Calculated longitudinal speed of sound, basal-plane product of resistivity and mean free path and basal-plane Drude plasma energy for crystals that contain copper

The table listed the longitudinal speed of sound, basal-plane product of resistivity and mean free path and basal-plane Drude plasma energy of 12 crystals that contain copper, calculated with PBEsol in VASP 6.6.1.

| crystal | longitudinal speed of sound (km/s) | basal-plane product of resistivity and mean free path (×10⁻¹⁶ Ω m²) | basal-plane Drude plasma energy (eV) |
|---|---|---|---|
| Ti3Cu2W (P4/mmm) | 5.08 | 7.5 | 4.38 |
| TlCu2Se2 (I4/mmm) | 3.01 | 16.3 | 3.73 |
| CuIr2 (I4/mcm) | 4.39 | 12.5 | 2.75 |
| NiCu2Ag (P4mm) | 4.76 | 8.3 | 5.86 |
| InCu2Au (P3m1) | 3.62 | 11.8 | 6.38 |
| AlCu (R-3m) | 5.66 | 6.6 | 8.77 |
| AlCuIrRu (P4mm) | 5.47 | 7.5 | 4.75 |
| NiCu2Ag (P4/mmm) | 4.90 | 9.3 | 5.81 |
| Ti2CuW (P4/mmm) | 5.03 | 7.9 | 4.86 |
| SrCu5 (P6/mmm) | 4.43 | 12.5 | 4.97 |
| CuAgRu (P3m1) | 5.01 | 5.7 | 6.85 |
| Y3Zn2Cu (P4/mmm) | 4.38 | 12.5 | 3.57 |

The crystals with the higher longitudinal speed of sound generally had the smaller basal-plane product of resistivity and mean free path. Compared with CuAgRu, AlCuIrRu had a higher longitudinal speed of sound, 5.47 km/s against 5.01 km/s, but a larger basal-plane product of resistivity and mean free path, 7.5 ×10⁻¹⁶ Ω m² against 5.7 ×10⁻¹⁶ Ω m², contrary to the tendency. The highest longitudinal speed of sound was calculated for AlCu, at 5.66 km/s, and the lowest longitudinal speed of sound for TlCu2Se2, at 3.01 km/s.